Mean nearest-neighbour distance and density of crystals that contain bromine

Below are mean nearest-neighbour distance and density of 9 crystals that contain bromine. We calculated them with UPET at the PET-OMat-S+D3(BJ) level. Note on the mass column: these values come from the formulas, not from the calculations.

<table>
<tr><th>crystal</th><th>structure</th><th>mean nearest-neighbour distance (Å)</th><th>mean atomic mass (u)</th><th>density (g/cm³)</th></tr>
<tr><td>Mg2Zn2Br3Cl5</td><td>P1</td><td>2.52</td><td>49.7</td><td>3.53</td></tr>
<tr><td>Mg2IBr3</td><td>P3m1</td><td>2.72</td><td>69.2</td><td>4.09</td></tr>
<tr><td>GeBr4</td><td>P-43m</td><td>2.30</td><td>78.4</td><td>3.61</td></tr>
<tr><td>Nb3Br8</td><td>R-3m</td><td>2.63</td><td>83.5</td><td>5.35</td></tr>
<tr><td>Lu2PBrCl2</td><td>P2/m</td><td>2.57</td><td>88.6</td><td>4.91</td></tr>
<tr><td>CsRbSn2Br6</td><td>P4/mmm</td><td>3.14</td><td>93.5</td><td>3.96</td></tr>
<tr><td>HfBr4</td><td>P-43m</td><td>2.45</td><td>99.6</td><td>4.43</td></tr>
<tr><td>CdHg3Br8</td><td>P-42m</td><td>2.65</td><td>112.8</td><td>5.64</td></tr>
<tr><td>AuBr</td><td>P4_2/ncm</td><td>2.49</td><td>138.4</td><td>8.46</td></tr>
</table>

The mean nearest-neighbour distance does not follow the density in any obvious way. CsRbSn2Br6 has the largest mean nearest-neighbour distance here (3.14 Å). GeBr4 has the smallest (2.30 Å).